### Crystals of space group R-3m that contain hydrogen: formation energy, band gap, density of states near the Fermi level and volume per atom

The table lists the formation energy, band gap, density of states near the Fermi level and volume per atom of 12 crystals of space group R-3m that contain hydrogen, calculated with PBEsol in VASP 6.6.1.

| crystal | formation energy (eV/atom) | band gap (eV) | DOS within 0.2 eV of the Fermi level (states/eV per atom) | volume per atom (Å³) |
|---|---|---|---|---|
| LaCeH4 | −0.590 | 0.0 | 1.308 | 13.76 |
| Pb2HN | 0.473 | 0.0 | 0.238 | 16.84 |
| NaInH4 | 0.202 | 0.0 | 0.120 | 11.17 |
| ZrZnH6 | −0.031 | 0.0 | 0.086 | 6.67 |
| TiZnH6 | 0.191 | 0.0 | 0.328 | 6.26 |
| Ag4AsH | 0.261 | 0.0 | 0.343 | 15.29 |
| TiNbH4 | −0.470 | 0.0 | 0.376 | 7.34 |
| ZrNbH4 | −0.491 | 0.0 | 0.344 | 8.30 |
| CsTlH2 | 0.136 | 0.0 | 0.182 | 21.47 |
| La2HC | −0.328 | 0.0 | 0.438 | 18.90 |
| CePrH4 | −0.562 | 0.0 | 2.682 | 13.07 |
| NbSnH4 | 0.094 | 0.0 | 0.405 | 8.60 |

The highest formation energy is found for Pb2HN and the lowest for LaCeH4, with 0.473 eV/atom and −0.590 eV/atom. Where the density of states near the Fermi level is higher, the formation energy is usually lower. One exception is Ag4AsH. It has a higher density of states near the Fermi level than ZrZnH6, 0.343 states/eV per atom against 0.086 states/eV per atom, but a higher formation energy, 0.261 eV/atom against −0.031 eV/atom.